## Results for films that contain nickel: surface energy and mean nearest-neighbour distance

For 11 films that contain nickel, the table gives the surface energy and mean nearest-neighbour distance as calculated with PET-OMat-S. The calculations were run in UPET 0.3.1.

| crystal | crystal structure | film | surface energy (J/m²) | mean nearest-neighbour distance (Å) |
|---|---|---|---|---|
| NiO(001) | rock salt | 8.4 Å | 0.92 | 2.093 |
| NiS(001) | rock salt | 14.0 Å | 0.19 | 2.231 |
| CoNi2Si6(10-10) | P-3m1 | 9.9 Å | 1.47 | 2.295 |
| NiIrSi2(100) | Pmn2_1 | 6.9 Å | 1.85 | 2.302 |
| FeNi(10-10) | R-3m | 5.1 Å | 2.31 | 2.441 |
| Al2Ni3Sb2(010) | Cm | 9.8 Å | 1.11 | 2.466 |
| NiPd(100) | Pmmn | 9.4 Å | 1.78 | 2.491 |
| GaNiIrBi(100) | Pmn2_1 | 5.9 Å | 0.94 | 2.518 |
| MnNi2Sn(110) | Heusler | 8.6 Å | 1.28 | 2.537 |
| Ni3Sn2Sb2(001) | C2/m | 10.2 Å | 0.68 | 2.569 |
| Sc2Ni2Sn(100) | P4/mbm | 7.1 Å | 1.33 | 2.582 |

The surface energy ranges from 0.19 J/m² for NiS(001) to 2.31 J/m² for FeNi(10-10). There is no clear connection here between the surface energy and the mean nearest-neighbour distance.